Minimum optical phonon frequency and longitudinal speed of sound in a set of crystals of three elements

We calculated the minimum optical phonon frequency and longitudinal speed of sound of 20 crystals of three elements with MACE-MPA-0 in MACE, and the table collects the results.

<table>
<tr><th>crystal</th><th>min. optical phonon at Γ (cm⁻¹)</th><th>longitudinal speed of sound (km/s)</th></tr>
<tr><td>YAlN2 (P4/mmm)</td><td>-346</td><td>8.082</td></tr>
<tr><td>YNbO4 (P2_1/c)</td><td>-178</td><td>7.378</td></tr>
<tr><td>V2MnSi (Heusler)</td><td>-131</td><td>5.643</td></tr>
<tr><td>Nb5C2N3 (R-3m)</td><td>-53</td><td>7.112</td></tr>
<tr><td>Hg2TeSe (P3m1)</td><td>25</td><td>2.713</td></tr>
<tr><td>ZnAg2O2 (P2_1/c)</td><td>33</td><td>3.590</td></tr>
<tr><td>MnFe4Co3 (Cmm2)</td><td>37</td><td>5.809</td></tr>
<tr><td>TiNbO4 (Pmn2_1)</td><td>46</td><td>7.737</td></tr>
<tr><td>GaAlSb2 (P3m1)</td><td>51</td><td>4.246</td></tr>
<tr><td>CoPt2Si6 (Immm)</td><td>64</td><td>5.031</td></tr>
<tr><td>Zr6NbN7 (R-3m)</td><td>65</td><td>7.545</td></tr>
<tr><td>NbAlO4 (Pbcn)</td><td>69</td><td>8.236</td></tr>
<tr><td>La5ScO9 (R3)</td><td>78</td><td>4.505</td></tr>
<tr><td>ZrHf3N4 (C2/m)</td><td>89</td><td>6.079</td></tr>
<tr><td>CrMo2N3 (R-3c)</td><td>107</td><td>8.343</td></tr>
<tr><td>SrCu7O12 (Im-3)</td><td>124</td><td>6.159</td></tr>
<tr><td>YNbO4 (P2/c)</td><td>128</td><td>6.446</td></tr>
<tr><td>TaVP2 (Imm2)</td><td>160</td><td>6.676</td></tr>
<tr><td>BaTiO3 (R3m)</td><td>161</td><td>5.411</td></tr>
<tr><td>HfCoSi (half-Heusler)</td><td>197</td><td>5.523</td></tr>
</table>

Knowing the longitudinal speed of sound of a crystal in this table says little about its minimum optical phonon frequency. YAlN2 and NbAlO4 show that a similar longitudinal speed of sound need not mean a similar minimum optical phonon frequency. The longitudinal speeds of sound are 8.082 km/s and 8.236 km/s, the minimum optical phonon frequencies -346 cm⁻¹ and 69 cm⁻¹.

Negative numbers in the phonon table are not real frequencies but imaginary ones. Their presence shows that the crystal is unstable in this form.